# Computed Young's modulus, bulk modulus and density for crystals that contain manganese

The table below lists the Young's modulus, bulk modulus and density of 10 crystals that contain manganese, all calculated with MEAM in LAMMPS.

```
crystal,Young's modulus (GPa),bulk modulus (GPa),density (g/cm³)
MnCo7 (P4/mmm),163.5,193,8.7
Mn2FeCoNi12 (I4/mmm),207.8,183,8.6
MnFe2Co8Ni (Cmm2),209.4,198,8.5
MnFe2CoNi8 (C2/m),217.9,185,8.5
MnFeCo2 (P2/m),158.9,192,8.3
Mn2Fe3Co3 (Pmma),161.4,179,8.2
Mn4FeCo3 (P4/mmm),112.7,171,8.1
MnFe2Co (Imma),188.4,186,8.1
Mn2Fe4CoNi (Pmmm),176.4,174,8.0
MnFe3 (P2/m),205.9,160,7.8
```

The bulk modulus ranged from 160 GPa for MnFe3 up to 198 GPa for MnFe2Co8Ni. The table showed a tendency for the bulk modulus to be higher in crystals whose density was higher. Against this tendency, the bulk modulus of Mn2FeCoNi12 (183 GPa) was lower than that of MnFeCo2 (192 GPa), even though Mn2FeCoNi12 had the higher density (8.6 g/cm³ against 8.3 g/cm³).